We calculate the lattice parameter b, density and volume per atom of 7 crystals of space group Pnma that contain bismuth with PET-OMat-S, running UPET 0.3.1, and collect the results in this table. The calculations do not produce the mean atomic mass. We compute it from the formula.

```
crystal  mean atomic mass (u)  b (Å)  density (g/cm³)  volume per atom (Å³)
CuBiS2                  84.16  3.976            6.247                  22.4
Bi2S3                  102.83  4.026            6.473                  26.4
BiSbSe3                113.53  4.110            6.273                  30.1
Bi2Se3                 130.97  4.169            7.173                  30.3
AgBiS                  116.30  4.401            6.655                  29.0
Bi2Te3                 160.15  4.406            7.035                  37.8
CaCuBi                 104.20  4.692            7.109                  24.3
```

A larger lattice parameter b generally goes with a higher density in this table. The tendency does not hold for Bi2Te3 and Bi2Se3. Although Bi2Te3 has a larger lattice parameter b (4.406 Å, against 4.169 Å for Bi2Se3), its density of 7.035 g/cm³ is lower than the 7.173 g/cm³ of Bi2Se3. CuBiS2 shows the smallest lattice parameter b (3.976 Å), while CaCuBi shows the largest (4.692 Å).